Net spin moment per atom and density of states near the Fermi level of films that contain arsenic

The table lists the net spin moment per atom and density of states near the Fermi level of 7 films that contain arsenic, calculated with PBE in CP2K. All structures used here had previously been relaxed with PBEsol.

```
crystal,crystal structure,film,net moment per atom (μB),DOS within 0.2 eV of the Fermi level (states/eV per atom)
Mn2AgPdAs2(001),P-4m2,19.5 Å,1.423,0.4
SrMn2As2(11-20),P-3m1,4.0 Å,1.394,0.7
LaMnAs(100),P4/nmm,8.0 Å,0.590,0.9
LaYMn2As2(100),–,"8 Å, Y at the surface",0.548,0.9
BaNbMnAs2(100),I-4m2,4.0 Å,0.390,0.5
CdCoAs(100),P4/nmm,6.0 Å,0.000,0.8
Cr2AlAs(100),P2_1,4.7 Å,0.000,0.6
```

In this table, the net spin moment per atom and the density of states near the Fermi level show no clear relation to each other.